Band gaps of crystals of space group Fm-3m from calculation

We calculate the band gaps of 16 crystals of space group Fm-3m with HSEsol, using the unnamed code, and collect the results in the table below. All calculations use geometries relaxed beforehand with PBE. You do not need a calculation for the mean atomic mass, since the formula already gives it.

```
crystal     mean atomic mass (u)  band gap (eV)
Cs2SnBr6                      96            2.4
Rb2HfI6                      123            3.0
Sr2MgWO6                      48            4.2
Cs2InTlCl6                    80            3.3
Cs3CeF6                       65            2.8
Rb2HfCl6                      62            5.5
Ba2NiMoO6                     53            3.2
Rb2SnBr6                      85            2.3
CsInCl3                       71            2.3
Ba2ZnMoO6                     53            3.5
Ba2FeMoO6                     52            0.0
Rb2SnCl6                      56            3.7
Cs2SnCl6                      66            3.9
CsTlCl3                       89            1.7
Ba2CoMoO6                     53            0.0
Cs3CoF6                       57            0.0
```

The mean atomic mass goes up and down with no clear dependence on the band gap.